# Band gaps computed for crystals that contain oxygen

I calculated the band gaps of 10 crystals that contain oxygen with RPBE, using GPAW, and the values are collected in the table below. The structures themselves come from an earlier relaxation with PBE. The column with the mean atomic mass is taken from the formula, not from the calculations.

| crystal | band gap (eV) | mean atomic mass (u) |
|---|---|---|
| Mg2SiO4 (P6_3mc) | 3.0 | 20.10 |
| LaTiAsO6 (P312) | 2.7 | 39.74 |
| ZrGe3O8 (C222) | 2.3 | 36.43 |
| K2TaNbO6 (P4/mmm) | 1.8 | 44.80 |
| GeO2 (rutile) | 1.2 | 34.88 |
| Cd3SiO5 (P4/nmm) | 1.0 | 49.48 |
| Zn3CdO4 (Cm) | 0.4 | 46.57 |
| Hg3SiO5 (P4/nmm) | 0.0 | 78.87 |
| MoTe2O9 (Cmmm) | 0.0 | 41.26 |
| Ba2TaFeO6 (P4/mmm) | 0.0 | 60.74 |

As far as I can see, band gap tends to drop as mean atomic mass rises in this set. I'd point out Cd3SiO5 and MoTe2O9 as a counterexample. Cd3SiO5 has a mean atomic mass of 49.48 u and MoTe2O9 one of 41.26 u, while their band gaps are 1.0 eV and 0.0 eV, so the band gap of Cd3SiO5 is larger. I see this again for LaTiAsO6 against GeO2. The values of 39.74 u and 34.88 u make LaTiAsO6 the one with the higher mean atomic mass, whereas its band gap, at 2.7 eV, is larger than the value for GeO2, 1.2 eV.